For 12 point defects in crystals that contain aluminium, the outward shift of the neighbours, maximum shift of a host atom and defect formation energy were calculated with SevenNet-l3i5, using SevenNet, and are collected in the table that follows.

```
crystal     crystal structure                                                                               defect  mean outward shift of neighbours (Å)  max. shift of a host atom (Å)  defect formation energy (eV)
Al2Cu                  I4/mcm                                                         Al vacancy, cell of 23 atoms                                -0.028                          0.210                          0.59
AlIn4AsP4                 R3m                                     Al-on-P antisite (site 1 of 4), cell of 30 atoms                                 0.141                          0.196                          2.31
Al4PN3                     Pm  Al vacancy (site 4 of 4), +1.5% biaxial strain in the (001) plane, cell of 31 atoms                                 0.446                          0.506                          4.17
ZnAlGaO4                  R3m                                                  Ga-on-Al antisite, cell of 28 atoms                                 0.062                          0.067                          2.44
Al5Co                    P2/m                  Co vacancy, +2% biaxial strain in the (001) plane, cell of 23 atoms                                 0.066                          0.283                          0.80
AlGaIn2P4                 R3m                                                  Ga-on-Al antisite, cell of 32 atoms                                 0.021                          0.023                          0.45
Al6NiRu                 P-6m2                                          Al vacancy (next to 3 Ru), cell of 31 atoms                                 0.043                          0.152                          1.27
AlGa4As2P3               Imm2                                                   P-on-As antisite, cell of 30 atoms                                -0.079                          0.082                         -0.14
ZnAl2O4                spinel                                                  Al-on-Zn antisite, cell of 28 atoms                                -0.123                          0.126                         -0.50
Al2GaSbAs2               P3m1                          Ga-on-Al antisite (next to 1 As and 3 Sb), cell of 24 atoms                                -0.018                          0.027                          0.11
Al3GaO6                    R3                                            O vacancy (site 2 of 2), cell of 39 atoms                                -0.031                          0.527                          6.97
Sc3AlN4                  C2/m                                                         Al vacancy, cell of 31 atoms                                 0.209                          0.218                          5.99
```

In most cases, the crystals whose defect formation energy is higher are also those whose maximum shift of a host atom is larger. The tendency does not hold in every case. Compare the Ga-on-Al antisite in ZnAlGaO4 and the Al vacancy in Al2Cu: the former has the higher defect formation energy (2.44 eV against 0.59 eV), but its maximum shift of a host atom is smaller (0.067 Å against 0.210 Å). A second exception is found in the Ga-on-Al antisite in AlGaIn2P4 and the Al-on-Zn antisite in ZnAl2O4: the Ga-on-Al antisite in AlGaIn2P4 has the higher defect formation energy (0.45 eV against -0.50 eV), yet its maximum shift of a host atom of 0.023 Å is smaller than that of the Al-on-Zn antisite in ZnAl2O4, which is 0.126 Å. The defect formation energy ranges from -0.50 eV for the Al-on-Zn antisite in ZnAl2O4 to 6.97 eV for the O vacancy in Al3GaO6.